### Comparison of crystals of space group Cm that contain sulfur by transverse speed of sound, effective hole mass and refractive index

The table below lists the transverse speed of sound, effective hole mass and refractive index of 10 crystals of space group Cm that contain sulfur. All values were calculated with PBEsol in the unnamed code.

| crystal | transverse speed of sound (km/s) | hole mass (mₑ) | long-wavelength refractive index |
|---|---|---|---|
| CuAg2Se2C3SN3 | 1.603 | 0.574 | 2.1 |
| CuAg2SeC3S2N3 | 1.666 | 0.622 | 2.1 |
| Mg4Te3S | 1.853 | 0.498 | 2.3 |
| Mg2Cd2Se3S | 1.875 | 0.421 | 2.4 |
| MgCdSeS | 1.969 | 0.427 | 2.3 |
| Mg2Cd2SeS3 | 2.081 | 0.579 | 2.3 |
| CaCu2SiSeS3 | 2.224 | 0.649 | 2.7 |
| Zn2AlAgSeS3 | 2.463 | 0.431 | 2.6 |
| Na3Y3Se5S | 2.509 | 0.444 | 2.5 |
| NaYSeS | 2.704 | 0.500 | 2.4 |

Looking down the table, you will see that a higher refractive index mostly comes with a higher transverse speed of sound, although not in every case. The trend does not hold for NaYSeS compared with CaCu2SiSeS3. Although NaYSeS has the higher transverse speed of sound, 2.704 km/s against 2.224 km/s, its refractive index of 2.4 is lower than the 2.7 of CaCu2SiSeS3. Of all entries, NaYSeS has the highest transverse speed of sound (2.704 km/s) and CuAg2Se2C3SN3 has the lowest transverse speed of sound (1.603 km/s).